Net spin moment per atom and mean nearest-neighbour distance in a set of crystals that contain antimony

The following table gives calculated values for the net spin moment per atom and mean nearest-neighbour distance of 8 crystals that contain antimony. All values come from PBEsol calculations performed in VASP.

| crystal | net moment per atom (μB) | mean nearest-neighbour distance (Å) |
|---|---|---|
| FeSb2 (Pa-3) | 0.5 | 2.575 |
| AlRuSb2O6 (C2/m) | 0.1 | 1.939 |
| FeCoSb4 (P2/m) | 0.1 | 2.523 |
| Mg4Sc2NbVSb4 (C222) | 0.3 | 2.898 |
| Pr2TaSbTe2 (P-4m2) | 0.9 | 3.039 |
| GaFeSb2O6 (R3) | 0.5 | 1.949 |
| KCrSbAsS7 (P1) | 0.3 | 2.359 |
| EuAgSb (P6_3/mmc) | 2.3 | 2.933 |

The mean nearest-neighbour distance ranges from 1.939 Å for AlRuSb2O6 to 3.039 Å for Pr2TaSbTe2. As a rule, those crystals whose net spin moment per atom is larger also have a mean nearest-neighbour distance that is larger. Not every crystal fits. GaFeSb2O6 has a larger net spin moment per atom than FeCoSb4 (0.5 μB against 0.1 μB), but a smaller mean nearest-neighbour distance (1.949 Å against 2.523 Å).